## Density, mean nearest-neighbour distance and formation energy of crystals that contain tungsten

I ran r2SCAN calculations in the unnamed code for 15 crystals that contain tungsten. The table gives their density, mean nearest-neighbour distance and formation energy. The mean atomic mass column comes straight from the formula, not from any calculation.

```
crystal,structure,mean atomic mass (u),density (g/cm³),mean nearest-neighbour distance (Å),formation energy (eV/atom)
AgW,CsCl type,145.86,14.87,2.77,1.29
Cr5W2,C2/m,89.67,11.62,2.50,0.29
CoW7,Cmmm,168.23,18.10,2.70,0.11
TaW7,C2/m,183.48,18.91,2.75,-0.06
TaNbRuW,F-43m,139.69,14.39,2.76,-0.13
TiWSi2Ge2,Amm2,72.19,8.26,2.66,-0.19
Ni2Pt2W,C2/m,138.28,17.14,2.59,-0.21
W3MoN4,Pmn2_1,87.94,14.38,2.17,-0.23
Ta2WMoC4,Amm2,86.22,13.10,2.20,-0.26
Ti3W3SiGe2,P-62m,96.50,10.41,2.56,-0.42
TaNb2WC2,P3m1,95.77,11.71,2.17,-0.52
CrWAsO,P4/nmm,81.69,7.80,2.27,-0.85
NbW3O8,Cm,64.37,8.60,1.94,-2.08
ScInW2O8,P-3m1,54.62,5.04,1.89,-2.46
MgWO4,I4_1/amd,45.36,5.94,1.82,-2.52
```

Crystals with a higher formation energy mostly have a larger mean nearest-neighbour distance as well. It is a tendency, not a strict rule. Cr5W2 and TaNbRuW go against this. Cr5W2 has the higher formation energy, 0.29 eV/atom against -0.13 eV/atom. Yet its mean nearest-neighbour distance is smaller, 2.50 Å against 2.76 Å. AgW comes out with the largest mean nearest-neighbour distance, 2.77 Å. At the other end is MgWO4, with 1.82 Å.